**Maximum atomic spin moment and mean nearest-neighbour distance across crystals of two elements**

Below are maximum atomic spin moment and mean nearest-neighbour distance of 7 crystals of two elements. None of the values is measured. They were computed in VASP 6.6.1 with r2SCAN-L. Mean atomic mass is derived from the formula. It is not an output of the calculations.

```
crystal    structure  mean atomic mass (u)  max. spin moment of an atom (μB)  mean nearest-neighbour distance (Å)
NiPt          P4/mmm                 126.9                             0.777                               2.6371
HfCo       CsCl type                 118.7                             1.226                               2.7427
VCo        CsCl type                  54.9                             1.330                               2.5054
HfFe2    cubic Laves                  96.7                             2.064                               2.6107
FeNi          P4/mmm                  57.3                             2.720                               2.5037
FeCu          P4/mmm                  59.7                             2.742                               2.5236
FePt          P4/mmm                 125.5                             3.041                               2.6964
```

At the top of the maximum atomic spin moment range is FePt, with 3.041 μB. At the bottom is NiPt, with 0.777 μB. The mean nearest-neighbour distance and the maximum atomic spin moment show no clear relation in this table. By mean nearest-neighbour distance, VCo and FeNi are almost equal, at 2.5054 Å and 2.5037 Å. By maximum atomic spin moment, they are not, at 1.330 μB and 2.720 μB. The 4 crystals that contain iron have a mean maximum atomic spin moment of 2.642 μB. The others average 1.111 μB.